Given below are change in volume per atom and distance to the site's neighbours of 18 phosphorus-doped crystals, as calculated with PET-OMat-S using UPET 0.3.1.

| crystal | crystal structure | defect | change in volume (%) | mean distance to neighbours (Å) |
|---|---|---|---|---|
| SiO2 | P4_2/mnm | P-doped, cell of 24 atoms | −1.707 | 1.759 |
| SrTiO3 | cubic perovskite | P-doped, cell of 40 atoms | −2.503 | 1.780 |
| Si9GeC2 | Pm | P-doped, cell of 24 atoms | 1.665 | 2.096 |
| Si4Ge2SnC3 | P3m1 | P-doped, cell of 30 atoms | 4.436 | 2.239 |
| La3CuGeSe7 | P6_3 | P-doped, cell of 24 atoms | −1.148 | 2.249 |
| Si4GeC3 | I-42m | P-doped, cell of 32 atoms | 3.421 | 2.256 |
| MgZn3O4 | Pmm2 | P-doped, cell of 32 atoms | 3.739 | 2.303 |
| Zn3Se2S | P3m1 | P-doped, cell of 24 atoms | 0.620 | 2.320 |
| InAlN2 | P3m1 | P-doped, cell of 36 atoms | 3.396 | 2.356 |
| Si15Ge | Amm2 | P-doped, cell of 32 atoms | −0.637 | 2.364 |
| Si7Ge5 | R3 | P-doped, cell of 24 atoms | −1.056 | 2.378 |
| Si2GeC | R3m | P-doped, cell of 28 atoms | 5.295 | 2.390 |
| Pd4S | P-42_1c | P-doped, cell of 40 atoms | −0.092 | 2.392 |
| MgZnTe2 | P-4m2 | P-doped, cell of 32 atoms | −1.932 | 2.413 |
| SiGe5Sn2 | I-4 | P-doped, cell of 32 atoms | 0.242 | 2.451 |
| SrZrO3 | Pnma | P-doped, cell of 40 atoms | 3.329 | 2.465 |
| Cd6SeS5 | Cm | P-doped, cell of 24 atoms | 0.552 | 2.505 |
| Pb2SeS | R-3m | P-doped, cell of 28 atoms | −0.516 | 2.934 |

Of all entries, P-doped Si2GeC has the largest change in volume per atom (5.295 %) and P-doped SrTiO3 the smallest (−2.503 %). Knowing the change in volume per atom of a crystal here says little about its distance to the site's neighbours. Averaged over the 4 crystals that contain carbon, the change in volume per atom is 3.704 %. Over the remaining crystals it is 0.163 %.